# Table of elastic constant C12 and longitudinal speed of sound: crystals that contain strontium

I used the unnamed code with r2SCAN to calculate the elastic constant C12 and longitudinal speed of sound of the 8 crystals that contain strontium in this table.

```
crystal	C12 (GPa)	longitudinal speed of sound (km/s)
SrCaS2 (P4/mmm)	43	5.9
SrAl2 (cubic Laves)	25	5.6
BaSrPCl (P4/mmm)	32	4.3
BaSrBiCl (P4/mmm)	25	3.2
BaSrAsCl (P4/mmm)	30	4.0
Sr2Ti2O5 (P4/mmm)	137	7.2
BaSrSbCl (P4/mmm)	26	3.6
SrO (NiAs type)	68	5.5
```

The longitudinal speed of sound ranges from 3.2 km/s for BaSrBiCl to 7.2 km/s for Sr2Ti2O5. On the whole, the longitudinal speed of sound is higher where the elastic constant C12 is higher. One pair that does not fit is BaSrAsCl (elastic constant C12 30 GPa, longitudinal speed of sound 4.0 km/s) and SrAl2 (elastic constant C12 25 GPa, longitudinal speed of sound 5.6 km/s). The elastic constant C12 of BaSrAsCl is higher, and still its longitudinal speed of sound is lower. In the series BaSrPCl 4.3 km/s, BaSrAsCl 4.0 km/s, BaSrSbCl 3.6 km/s, BaSrBiCl 3.2 km/s, where one element is replaced by the next one down its group, the longitudinal speed of sound decreases each time.